## Calculated Poisson's ratio, Young's modulus, linear thermal expansion coefficient at 300 K and mean nearest-neighbour distance of crystals that contain gold

The following table gives calculated values for the Poisson's ratio, Young's modulus, linear thermal expansion coefficient at 300 K and mean nearest-neighbour distance of 11 crystals that contain gold. All values come from PBEsol calculations performed in Quantum ESPRESSO.

<table>
<tr><th>crystal</th><th>Poisson's ratio</th><th>Young's modulus (GPa)</th><th>linear thermal expansion at 300 K (×10⁻⁶/K)</th><th>mean nearest-neighbour distance (Å)</th></tr>
<tr><td>Au3Pd (Cu3Au type)</td><td>0.4254</td><td>81.71</td><td>13</td><td>2.85</td></tr>
<tr><td>TiInAu2 (Heusler)</td><td>0.4193</td><td>70.16</td><td>15</td><td>2.84</td></tr>
<tr><td>AuPt (P4/mmm)</td><td>0.4129</td><td>120.37</td><td>10</td><td>2.78</td></tr>
<tr><td>TiAlAu2 (Heusler)</td><td>0.4096</td><td>85.50</td><td>14</td><td>2.76</td></tr>
<tr><td>Li2InAu (F-43m)</td><td>0.3402</td><td>60.74</td><td>20</td><td>2.78</td></tr>
<tr><td>Cu6AuPd (Fm-3m)</td><td>0.3363</td><td>176.66</td><td>13</td><td>2.60</td></tr>
<tr><td>YAu2 (I4/mmm)</td><td>0.3346</td><td>114.83</td><td>13</td><td>2.97</td></tr>
<tr><td>TaAu (P4/mmm)</td><td>0.3338</td><td>219.17</td><td>9</td><td>2.87</td></tr>
<tr><td>ScAu2 (I4/mmm)</td><td>0.3285</td><td>144.02</td><td>12</td><td>2.85</td></tr>
<tr><td>Li2AuSn (F-43m)</td><td>0.3107</td><td>75.02</td><td>20</td><td>2.79</td></tr>
<tr><td>Li2AuGe (F-43m)</td><td>0.2865</td><td>91.99</td><td>21</td><td>2.66</td></tr>
</table>

The linear thermal expansion coefficient at 300 K ranges from 9 ×10⁻⁶/K for TaAu to 21 ×10⁻⁶/K for Li2AuGe. A higher Young's modulus is usually accompanied by a smaller linear thermal expansion coefficient at 300 K in this table. Not every crystal fits. Li2AuGe has a higher Young's modulus than TiInAu2 (91.99 GPa against 70.16 GPa), but a larger linear thermal expansion coefficient at 300 K (21 ×10⁻⁶/K against 15 ×10⁻⁶/K). Cu6AuPd and AuPt also run against the tendency: the Young's modulus is higher for Cu6AuPd, at 176.66 GPa compared with 120.37 GPa, while the linear thermal expansion coefficient at 300 K of Cu6AuPd, 13 ×10⁻⁶/K, is larger than that of AuPt, 10 ×10⁻⁶/K.